### Table of extinction coefficient at 589 nm, refractive index at 589 nm, refractive index at 193 nm and minimum optical phonon frequency for crystals of space group I4/mmm that contain selenium

The data set covers 6 crystals of space group I4/mmm that contain selenium. For each of them the table gives the extinction coefficient at 589 nm, refractive index at 589 nm, refractive index at 193 nm and minimum optical phonon frequency, calculated with PBEsol in VASP.

| crystal | extinction coefficient at 589 nm | refractive index at 589 nm | refractive index at 193 nm | min. optical phonon at Γ (cm⁻¹) |
|---|---|---|---|---|
| Pb3Te2Se | 5.336 | 5.511 | 1.30 | −29 |
| Ge3Te2Se | 6.170 | 3.323 | 1.67 | −95 |
| Sn3Te2Se | 5.440 | 3.568 | 1.18 | −43 |
| MgSn2SeS2 | 2.026 | 4.766 | 1.50 | 31 |
| MgGe2SeS2 | 2.746 | 4.859 | 1.47 | −89 |
| Cd3Te2Se | 0.865 | 4.370 | 1.32 | 23 |

In this table MgSn2SeS2 reaches the highest minimum optical phonon frequency, 31 cm⁻¹, while Ge3Te2Se has the lowest minimum optical phonon frequency, −95 cm⁻¹. On the whole, a higher extinction coefficient at 589 nm goes with a lower minimum optical phonon frequency in this table. Against this tendency, the minimum optical phonon frequency of Pb3Te2Se (−29 cm⁻¹) is higher than that of MgGe2SeS2 (−89 cm⁻¹), although Pb3Te2Se has a higher extinction coefficient at 589 nm (5.336 against 2.746). Along Ge3Te2Se −95 cm⁻¹, Sn3Te2Se −43 cm⁻¹, Pb3Te2Se −29 cm⁻¹, only one element changes, down a group, and each step raises the minimum optical phonon frequency.

Negative values in the frequency column are imaginary frequencies. They show that the structure, as given, is not stable.